In this exercise we look at 10 crystals that contain titanium. For each one, the density of states near the Fermi level and volume per atom were calculated with HSEsol, using the unnamed plane-wave code.

```
crystal	DOS within 0.2 eV of the Fermi level (states/eV per atom)	volume per atom (Å³)
Ti2NbSi4Ge2 (C222)	0.237	14.333
Ti2CN (Pnnm)	0.250	9.505
Ti2VSi4Ge2 (C222)	0.257	13.645
Ti2Nb2CN3 (P4mm)	0.310	9.930
TiRu2MoN4 (P3m1)	0.374	9.675
Ti4Al3 (P6/mmm)	0.408	15.726
Ti6Si2Ge (P-62m)	0.421	15.321
Ti4CN2 (I-4m2)	0.498	10.611
Ti2N (CdI2 type)	0.726	11.900
Ti3Co2Cu (P4/mmm)	0.843	12.868
```

Of all the crystals listed, Ti3Co2Cu has the highest density of states near the Fermi level, 0.843 states/eV per atom, while Ti2NbSi4Ge2 has the lowest, 0.237 states/eV per atom. If we sort the crystals by density of states near the Fermi level, the volume per atom values come out in no recognisable order. The 3 crystals that contain germanium have a mean density of states near the Fermi level of 0.305 states/eV per atom. For the others, the mean is 0.487 states/eV per atom.

These calculations say nothing about whether each crystal can be made, and a few exist only on paper.